The workflow computed density of states near the Fermi level, degree of spin polarisation near the Fermi level and net spin moment per atom for 15 crystals that contain manganese. It used PBEsol as the method and Quantum ESPRESSO 7.5 as the program. The results are collected in the following table.

```
crystal    structure  DOS within 0.2 eV of the Fermi level (states/eV per atom)  degree of spin polarisation (%)  net moment per atom (μB)
Mn2Fe3          Fmmm                                                      1.278                            48.23                       1.6
MnFeCoNi        P4mm                                                      1.081                            12.51                       0.9
Mn3Fe4          R-3m                                                      1.073                            43.11                       1.6
Mn3Sn       P6_3/mmc                                                      0.998                            19.59                       1.3
Mn4HgPb        P-6m2                                                      0.867                            15.37                       0.0
MnNi2Pt         Cmmm                                                      0.857                             8.12                       1.3
Mn2Co3Au3      P-4m2                                                      0.819                            50.33                       1.5
Mn2Co3S2        R-3m                                                      0.810                            57.45                       1.0
YMnSi         P4/nmm                                                      0.787                            39.91                       0.6
Mn3FeNi4      P4/mmm                                                      0.753                            50.05                       2.0
MnInNi2      Heusler                                                      0.667                            32.78                       1.0
MnNi2Ge      Heusler                                                      0.660                            25.38                       1.0
MnCr3Te4        P2/m                                                      0.613                            15.99                       1.8
Mn2AsP        Pmc2_1                                                      0.518                            52.88                       0.7
MnCoCu2O4      I-4m2                                                      0.413                            37.82                       0.6
```

No clear tendency links the density of states near the Fermi level to the net spin moment per atom in these data. The mean net spin moment per atom is 1.5 μB for the 4 crystals that contain iron and 1.0 μB for all others.